The density, Fermi velocity and volume per atom of crystals of two elements

This table gives the density, Fermi velocity and volume per atom for 7 crystals of two elements. The values come from calculations with LDA, done in Quantum ESPRESSO 7.5.

```json
[
  {"crystal": "MgRh", "structure": "CsCl type", "density (g/cm³)": 7.5, "mean Fermi velocity (×10⁵ m/s)": 5.6, "volume per atom (Å³)": 14.15},
  {"crystal": "RhAs", "structure": "NiAs type", "density (g/cm³)": 9.4, "mean Fermi velocity (×10⁵ m/s)": 6.0, "volume per atom (Å³)": 15.65},
  {"crystal": "Pt2Si", "structure": "I4/mmm", "density (g/cm³)": 15.5, "mean Fermi velocity (×10⁵ m/s)": 10.6, "volume per atom (Å³)": 14.97},
  {"crystal": "HfTe2", "structure": "CdI2 type", "density (g/cm³)": 8.7, "mean Fermi velocity (×10⁵ m/s)": 5.5, "volume per atom (Å³)": 27.62},
  {"crystal": "YAg2", "structure": "I4/mmm", "density (g/cm³)": 8.5, "mean Fermi velocity (×10⁵ m/s)": 5.9, "volume per atom (Å³)": 19.76},
  {"crystal": "NiMo", "structure": "WC type", "density (g/cm³)": 10.2, "mean Fermi velocity (×10⁵ m/s)": 4.6, "volume per atom (Å³)": 12.64},
  {"crystal": "Hf2Au", "structure": "I4/mmm", "density (g/cm³)": 15.9, "mean Fermi velocity (×10⁵ m/s)": 5.1, "volume per atom (Å³)": 19.23}
]
```

The Fermi velocity does not follow the density in any clear way in this table. The density ranges from 7.5 g/cm³ for MgRh to 15.9 g/cm³ for Hf2Au.